### Calculated volume per atom and formation energy of crystals that contain antimony

The table below gives the volume per atom and formation energy for 14 crystals that contain antimony. All values were obtained from SCAN calculations carried out in VASP 6.6.1.

| crystal | structure | volume per atom (Å³) | formation energy (eV/atom) |
|---|---|---|---|
| Li2SbAsO6 | R-3 | 10.403 | -1.825 |
| Sb2SeO2 | I4/mmm | 16.800 | -0.908 |
| Hf6FeSb2 | P-62m | 19.919 | -0.455 |
| WSb2 | I4/mcm | 20.633 | 0.378 |
| Ga4SbAs3 | P-43m | 24.274 | -0.291 |
| Al4SbAs3 | Amm2 | 24.372 | -0.468 |
| GaTlSb2 | P4/mmm | 26.457 | 0.180 |
| SnSb | CsCl type | 26.861 | 0.213 |
| GaIn2SbAs2 | Imm2 | 28.310 | -0.272 |
| GaInSbAs | P3m1 | 28.441 | -0.233 |
| Mg3Sb2 | Pn-3m | 28.867 | -0.295 |
| In3Sb2P | Imm2 | 31.327 | -0.201 |
| BiSb3 | R-3m | 31.608 | 0.017 |
| Ba4Sb2O | I4/mmm | 36.337 | -1.738 |

The formation energy does not follow the volume per atom in any clear way across the table. With a volume per atom of 36.337 Å³, Ba4Sb2O stands at the upper end of the range, while Li2SbAsO6, at 10.403 Å³, marks the lower end.